The table lists work function, net spin moment per atom, density of states near the Fermi level and mean nearest-neighbour distance for 17 films that contain platinum, calculated at the PBEsol level with VASP.

\begin{tabular}{lrrrrrr}
\hline
crystal & crystal structure & film & work function (eV) & net moment per atom (μB) & DOS within 0.2 eV of the Fermi level (states/eV per atom) & mean nearest-neighbour distance (Å) \\
\hline
CoNiPt(11-20) & P3m1 & 3.9 Å & 4.944 & 1.05 & 1.409 & 2.381 \\
Fe3Ni2Pt(100) & C2/m & 3.8 Å & 4.254 & 1.71 & 1.130 & 2.381 \\
Ni4PdPt(110) & – & 8 Å, Pd at the surface & 5.036 & 0.57 & 1.696 & 2.411 \\
MnFe3NiPt(110) & P4mm & 3.6 Å & 4.696 & 2.29 & 1.155 & 2.419 \\
Ni6Pt(100) & C2/m & 10.0 Å & 4.790 & 0.62 & 1.682 & 2.429 \\
Fe2Ni3Pt(110) & P4/mmm & 7.3 Å & 4.891 & 1.30 & 1.115 & 2.429 \\
FeCoPt(100) & Imm2 & 5.3 Å & 4.676 & 1.73 & 1.088 & 2.440 \\
CoPt(110) & P4/mmm & 3.8 Å & 5.278 & 1.25 & 1.554 & 2.465 \\
AlCo2Pt(100) & I4/mmm & 7.3 Å & 4.797 & 0.72 & 1.229 & 2.478 \\
CoNi2Pt3(110) & P4/mmm & 3.8 Å & 5.483 & 0.82 & 1.472 & 2.496 \\
Co3Pt2Si(110) & – & 11 Å, Si at the surface & 4.625 & 0.79 & 1.251 & 2.498 \\
Ni3Pt(111) & Cu3Au type & 6.2 Å & 5.303 & 0.62 & 1.836 & 2.502 \\
FePt(11-20) & R-3m & 5.4 Å & 4.826 & 1.67 & 0.963 & 2.525 \\
Fe2PdPt(100) & I4/mmm & 7.6 Å & 4.863 & 1.70 & 1.000 & 2.591 \\
Fe2Pt3Si(110) & – & 11 Å, Si at the surface & 4.905 & 1.03 & 0.575 & 2.597 \\
MnCoPt2(110) & – & 8 Å, Mn at the surface & 4.922 & 1.64 & 1.175 & 2.610 \\
Zr3TiZnPt(100) & – & 11 Å, Ti at the surface & 3.845 & 0.14 & 1.283 & 2.697 \\
\hline
\end{tabular}

Where the density of states near the Fermi level is higher, the net spin moment per atom is usually smaller. MnFe3NiPt(110) and Fe2Pt3Si(110) run against this trend. The density of states near the Fermi level of MnFe3NiPt(110) is higher (1.155 states/eV per atom against 0.575 states/eV per atom), but its net spin moment per atom is larger (2.29 μB against 1.03 μB). Likewise, the higher density of states near the Fermi level of CoPt(110) relative to AlCo2Pt(100) (1.554 states/eV per atom vs. 1.229 states/eV per atom) coincides with a larger net spin moment per atom (1.25 μB vs. 0.72 μB). Extremes of net spin moment per atom: MnFe3NiPt(110) at 2.29 μB and Zr3TiZnPt(100) at 0.14 μB.